# Crystals of space group Pmc2_1 that contain phosphorus, lattice parameter a, lattice parameter b and density from calculation

For 10 crystals of space group Pmc2_1 that contain phosphorus, the lattice parameter a, lattice parameter b and density given below were calculated with PET-MAD-S 1.6 using UPET 0.3.1.

| crystal | a (Å) | b (Å) | density (g/cm³) |
|---|---|---|---|
| AlGaAsP | 3.93 | 6.799 | 3.887 |
| GaAlP2 | 3.86 | 6.673 | 3.222 |
| In2PN | 3.83 | 6.655 | 5.672 |
| Mo2AsP | 3.31 | 6.408 | 7.996 |
| Ru2AsP | 3.30 | 6.277 | 8.831 |
| GaBP2 | 3.46 | 6.185 | 3.801 |
| Ga2PN | 3.50 | 6.100 | 4.977 |
| Al2PN | 3.45 | 6.078 | 2.775 |
| Fe2SiP | 2.84 | 5.920 | 6.436 |
| Co2AsP | 3.34 | 5.698 | 7.625 |

The lattice parameter b broadly follows the lattice parameter a: crystals whose lattice parameter a is larger mostly have a larger lattice parameter b. The tendency does not hold for Ga2PN and Mo2AsP: the lattice parameter a of Ga2PN is larger (3.50 Å against 3.31 Å), while its lattice parameter b is smaller (6.100 Å against 6.408 Å).